In the following table you will find 11 point defects in crystals that contain cadmium together with their defect formation energy, maximum gap near the Fermi level and maximum shift of a host atom. All of these numbers were calculated with PBEsol in VASP 6.6.1.

| crystal | crystal structure | defect | defect formation energy (eV) | max. gap near the Fermi level (eV) | max. shift of a host atom (Å) |
|---|---|---|---|---|---|
| Na2CdSiO4 | C222_1 | O vacancy (site 2 of 2), cell of 31 atoms | 4.38 | 2.29 | 0.5 |
| Cd2MoSiO7 | Cm | O vacancy (site 4 of 5), cell of 32 atoms | 5.43 | 1.27 | 0.2 |
| ZnCdTeSe | P3m1 | Te vacancy, cell of 35 atoms | 2.91 | 1.01 | 1.2 |
| Zn4CdTe4Se | R3m | Te vacancy (site 2 of 4), cell of 29 atoms | 1.70 | 0.81 | 0.7 |
| Zn3Cd2S5 | R3m | Cd interstitial, cell of 31 atoms | 2.86 | 0.75 | 0.2 |
| Cd2SeS | P3m1 | Cd vacancy (site 2 of 6), cell of 35 atoms | 3.69 | 0.68 | 0.3 |
| ZnCd3Se2S2 | R3m | Zn-on-Cd antisite (site 1 of 3), cell of 32 atoms | -0.17 | 0.67 | 0.2 |
| Zn4CdO5 | R3m | O vacancy (site 4 of 5), cell of 29 atoms | 3.91 | 0.64 | 0.3 |
| ZnCd5Se4S2 | P3m1 | Se-on-S antisite (site 2 of 2), cell of 36 atoms | 0.13 | 0.60 | 0.1 |
| Cd2HgTe3 | I-4m2 | Cd interstitial, cell of 31 atoms | 0.67 | 0.47 | 2.7 |
| CdSe | wurtzite | O interstitial, cell of 37 atoms | 0.10 | 0.45 | 0.9 |

As a tendency, the maximum gap near the Fermi level and the defect formation energy rise together in this table. The tendency does not hold for the Te vacancy in Zn4CdTe4Se and the O vacancy in Zn4CdO5. The maximum gap near the Fermi level of the Te vacancy in Zn4CdTe4Se is 0.81 eV and that of the O vacancy in Zn4CdO5 is 0.64 eV, but the defect formation energy of the Te vacancy in Zn4CdTe4Se, 1.70 eV, is lower than the 3.91 eV of the O vacancy in Zn4CdO5. The Cd vacancy in Cd2SeS and the Zn-on-Cd antisite in ZnCd3Se2S2 have nearly the same maximum gap near the Fermi level, 0.68 eV and 0.67 eV, but clearly different defect formation energies: 3.69 eV and -0.17 eV. If I take the 3 crystals that contain oxygen, their maximum gaps near the Fermi level average 1.40 eV. For the rest of the table the average is 0.68 eV. I find the largest maximum gap near the Fermi level for the O vacancy in Na2CdSiO4, 2.29 eV, and the smallest for the O interstitial in CdSe, 0.45 eV.